**Computed minimum optical phonon frequency, effective hole mass and shear modulus of crystals that contain hafnium**

For 8 crystals that contain hafnium, the table gives the minimum optical phonon frequency, effective hole mass and shear modulus. The values come from calculations with PBEsol, carried out in GPAW 26.7.0.

| crystal | min. optical phonon at Γ (cm⁻¹) | hole mass (mₑ) | shear modulus (GPa) |
|---|---|---|---|
| HfNiGe (half-Heusler) | 199.9 | 0.536 | 90.19 |
| Hf2SiGeO8 (I-4) | 137.0 | 1.403 | 100.50 |
| HfSnO4 (Cmmm) | 117.9 | 1.681 | 96.28 |
| ZrHfO4 (Cmmm) | 109.3 | 1.978 | 99.31 |
| Hf2SiGeO8 (P2/m) | 95.3 | 1.710 | 122.88 |
| HfGeO4 (P-42_1m) | 89.6 | 1.921 | 114.59 |
| HfGe2SnO8 (Cmm2) | 88.4 | 1.655 | 110.69 |
| Hf2GeSnO8 (Cmmm) | 80.6 | 1.742 | 105.51 |

The shear modulus ranges from 90.19 GPa for HfNiGe to 122.88 GPa for Hf2SiGeO8 (P2/m). As a rule, a higher minimum optical phonon frequency goes with a lower shear modulus, though the rule need not hold for every pair. The tendency does not hold for Hf2SiGeO8 (P2/m) and Hf2GeSnO8. Although the minimum optical phonon frequency is higher for Hf2SiGeO8 (P2/m), at 95.3 cm⁻¹ compared with 80.6 cm⁻¹, its shear modulus of 122.88 GPa is higher than the 105.51 GPa of Hf2GeSnO8.

Whether each of these crystals can actually be made is not settled by such calculations. Some are known only on paper.